# Calculated degree of spin polarisation near the Fermi level, Fermi velocity, maximum atomic spin moment and formation energy for crystals of three elements

For 7 crystals of three elements, the degree of spin polarisation near the Fermi level, Fermi velocity, maximum atomic spin moment and formation energy given here were computed at the AM05 level using SIESTA 5.4.2.

```
crystal                degree of spin polarisation (%)  mean Fermi velocity (×10⁵ m/s)  max. spin moment of an atom (μB)  formation energy (eV/atom)
Mn2NCl (P3m1)                                       61                             1.9                              2.94                      -0.480
Co2AgRh (P3m1)                                      21                             3.7                              1.73                       0.222
BeNiO2 (P3m1)                                       69                             1.1                              1.47                      -1.575
TiFeSb (half-Heusler)                               65                             1.8                              1.01                      -0.330
Ni2AgRh (P3m1)                                      65                             2.1                              0.79                       0.234
Ti2CoCu (P4mm)                                      16                             1.9                              0.41                      -0.131
Cu2NCl (P3m1)                                       19                             2.2                              0.28                       0.227
```

Crystals with a higher Fermi velocity tend to have a higher formation energy as well, although the trend is not without exceptions. Co2AgRh and Ni2AgRh run counter to this tendency. Co2AgRh has the higher Fermi velocity of the two, 3.7 ×10⁵ m/s against 2.1 ×10⁵ m/s, but a lower formation energy, 0.222 eV/atom against 0.234 eV/atom. The highest Fermi velocity in the table belongs to Co2AgRh (3.7 ×10⁵ m/s), and the lowest to BeNiO2 (1.1 ×10⁵ m/s).